Calculations with PBE in GPAW gave the change in volume per atom and distance to the site's neighbours of 9 point defects in crystals that contain tantalum shown in the table.

```
crystal    crystal structure                     defect  change in volume (%)  mean distance to neighbours (Å)
ScTaSi2O8              I-4m2                     25% Al                 1.869                           1.7592
Ta2NbN3                  P-6                     25% Zr                 1.538                           2.1241
Hf6TaC7                 C2/m                    14.3% B                 1.457                           2.3697
ZrTa2C3                P-3m1                    16.7% B                 1.394                           2.2863
Ta2O5                   Pmmn                      10% F                 0.758                           1.9673
Ta5Si3                I4/mcm                   8.33% Ge                 0.413                           2.6315
Ta2Ni                 I4/mcm                     25% Co                −0.228                           2.5894
NaTa2AgS6               C2/m  W-doped, cell of 30 atoms                −0.860                           2.5425
TaPbSe2                P-6m2                   11.1% As                −1.026                           3.2875
```

Crystals with a larger change in volume per atom tend to have a smaller distance to the site's neighbours. Hf6TaC7 with 14.3% B departs from the tendency relative to Ta2O5 with 10% F: change in volume per atom 1.457 % against 0.758 %, distance to the site's neighbours 2.3697 Å against 1.9673 Å. Its distance to the site's neighbours is thus larger although its change in volume per atom is larger. The tendency also fails for Ta5Si3 with 8.33% Ge relative to W-doped NaTa2AgS6. With change in volume per atom values of 0.413 % and −0.860 %, Ta5Si3 with 8.33% Ge has the larger change in volume per atom, whereas its distance to the site's neighbours of 2.6315 Å is larger than the value of 2.5425 Å for W-doped NaTa2AgS6.